# Density, effective hole mass, mean nearest-neighbour distance and band gap across crystals of space group Cm that contain selenium

Calculated density, effective hole mass, mean nearest-neighbour distance and band gap for 11 crystals of space group Cm that contain selenium. Method: rev-vdW-DF2. Code: VASP 6.6.1.

| crystal | density (g/cm³) | hole mass (mₑ) | mean nearest-neighbour distance (Å) | band gap (eV) |
|---|---|---|---|---|
| GaIn3Se3S | 5.106 | 0.20 | 2.5637 | 0.33 |
| Mo4Te5SeS2 | 7.053 | 1.62 | 2.5579 | 0.35 |
| BiSbTeSeS | 6.457 | 0.28 | 2.8181 | 0.39 |
| Ga4Te2SeS | 4.950 | 0.28 | 2.4990 | 0.40 |
| Mo4Te5Se3 | 7.399 | 1.76 | 2.6247 | 0.52 |
| ZnPbSe2 | 6.418 | 0.29 | 2.5370 | 0.56 |
| Sn3Se2S4 | 4.913 | 0.65 | 2.6291 | 0.69 |
| Ge4Se3S | 5.100 | 0.41 | 2.5233 | 0.72 |
| Ga4Se3S | 4.718 | 0.25 | 2.4312 | 0.85 |
| W2MoSe2S4 | 7.353 | 0.80 | 2.4385 | 0.95 |
| W2Se3S | 8.786 | 0.86 | 2.4794 | 0.97 |

Effective hole mass and density tend to rise together here. There are exceptions. Sn3Se2S4 and BiSbTeSeS go against this. Effective hole mass: 0.65 mₑ for Sn3Se2S4, 0.28 mₑ for BiSbTeSeS. Density: 4.913 g/cm³ for Sn3Se2S4, 6.457 g/cm³ for BiSbTeSeS. So Sn3Se2S4 has the larger effective hole mass but the lower density.

Ga4Te2SeS also goes against the trend when compared with GaIn3Se3S. Its effective hole mass is larger (0.28 mₑ vs. 0.20 mₑ). Yet its density is lower (4.950 g/cm³ vs. 5.106 g/cm³). Average density: 4.925 g/cm³ over the 3 crystals that contain gallium, 6.685 g/cm³ over all others. Density runs from 4.718 g/cm³ for Ga4Se3S up to 8.786 g/cm³ for W2Se3S.